## Results for films that contain gallium: ionisation energy and electron affinity

For 7 films that contain gallium, the ionisation energy and electron affinity were calculated with PBE using SIESTA 5.4.2. The results are collected in the following table. Structural relaxation had been performed separately, with PBEsol, before the values reported here were computed.

| crystal | crystal structure | film | ionisation energy (eV) | electron affinity (eV) |
|---|---|---|---|---|
| GaIn2P3(100) | I-4m2 | 8.1 Å | 5.11 | 3.90 |
| Ga2SbP(11-20) | P3m1 | 6.1 Å | 4.87 | 4.50 |
| AlGa2SbAs2(100) | Imm2 | 8.3 Å | 4.64 | 3.86 |
| AlGa4Sb5(11-20) | R3m | 8.7 Å | 4.46 | 3.77 |
| SrLaGaO4(100) | I4mm | 7.7 Å | 4.38 | 1.46 |
| GaSb(110) | zinc blende | 17.3 Å | 4.32 | 3.80 |
| Sc3Ga2N5(110) | I4/mmm | 4.4 Å | 3.63 | 3.07 |

The electron affinity and the ionisation energy show a broad tendency to go together. Crystals with a larger electron affinity mostly also have a higher ionisation energy. A counterexample is provided by Ga2SbP(11-20) and GaIn2P3(100). The former has the larger electron affinity, 4.50 eV as opposed to 3.90 eV, but the lower ionisation energy, 4.87 eV as opposed to 5.11 eV.

Averaged over the 4 crystals that contain antimony, the electron affinity is 3.98 eV. The average for the other crystals is 2.81 eV. The electron affinity ranges from 1.46 eV for SrLaGaO4(100) to 4.50 eV for Ga2SbP(11-20).